### Computed defect formation energy, density of states near the Fermi level and maximum shift of a host atom of selected point defects in crystals that contain boron

Calculations with r2SCAN in GPAW supplied the defect formation energy, density of states near the Fermi level and maximum shift of a host atom shown below for 8 point defects in crystals that contain boron.

| crystal | crystal structure | defect | defect formation energy (eV) | DOS within 0.4 eV of the Fermi level (states/eV per atom) | max. shift of a host atom (Å) |
|---|---|---|---|---|---|
| ZrB2 | P6/mmm | B vacancy, cell of 23 atoms | 3.893 | 0.2 | 0.072 |
| TaB2 | P6/mmm | H interstitial, cell of 25 atoms | 2.733 | 0.3 | 0.081 |
| YSc3B8 | P6/mmm | C interstitial, cell of 25 atoms | 2.462 | 0.3 | 0.433 |
| HfB2 | P6/mmm | H interstitial, cell of 25 atoms | 1.892 | 0.1 | 0.056 |
| MgAlB4 | Immm | Mg vacancy, cell of 23 atoms | 2.084 | 0.2 | 0.079 |
| TiB2 | P6/mmm | H interstitial, cell of 25 atoms | 1.604 | 0.2 | 0.036 |
| YB6 | Pm-3m | B interstitial, cell of 29 atoms | 4.399 | 0.1 | 0.557 |
| NbB2 | P6/mmm | B vacancy, cell of 23 atoms | -0.803 | 0.3 | 0.026 |

Of the crystals listed, the B interstitial in YB6 has the largest maximum shift of a host atom, at 0.557 Å, and the B vacancy in NbB2 the smallest, at 0.026 Å. As a rule, though not without exceptions, the crystals whose maximum shift of a host atom is larger also have the higher defect formation energy. One exception is the C interstitial in YSc3B8: its maximum shift of a host atom of 0.433 Å is larger than the 0.072 Å of the B vacancy in ZrB2, but its defect formation energy, 2.462 eV, is lower than that of the B vacancy in ZrB2, 3.893 eV. Defect energies are given for neutral defects, with atoms exchanged with the pure elements.